### Calculated formation energy, density and volume per atom for crystals of space group R3m

The table below lists 9 crystals of space group R3m with their formation energy, density and volume per atom. All of these values come from SevenNet-0 calculations run in SevenNet.

| crystal | formation energy (eV/atom) | density (g/cm³) | volume per atom (Å³) |
|---|---|---|---|
| HfTi2Nb2N5 | −1.45 | 8.28 | 10.6 |
| PrYO2F2 | −3.80 | 5.69 | 14.6 |
| Al2TeC | −0.01 | 4.17 | 19.3 |
| ZrHf2GeO8 | −2.83 | 8.42 | 10.7 |
| KCNO | −1.08 | 1.63 | 20.7 |
| ZrSnPb2O6 | −1.96 | 8.13 | 14.7 |
| GaBP2 | −0.18 | 3.78 | 15.6 |
| BaSrTi2O6 | −3.15 | 5.34 | 12.9 |
| Ga2In3As3N2 | 0.06 | 5.62 | 21.8 |

As a rough pattern, crystals with a higher formation energy also tend to have a larger volume per atom, though not every pair follows it. One pair that breaks the pattern is HfTi2Nb2N5 and PrYO2F2. The formation energy of HfTi2Nb2N5 is −1.45 eV/atom and that of PrYO2F2 is −3.80 eV/atom, yet the volume per atom of HfTi2Nb2N5, 10.6 Å³, is smaller than the 14.6 Å³ of PrYO2F2. The volume per atom is largest for Ga2In3As3N2 (21.8 Å³) and smallest for HfTi2Nb2N5 (10.6 Å³).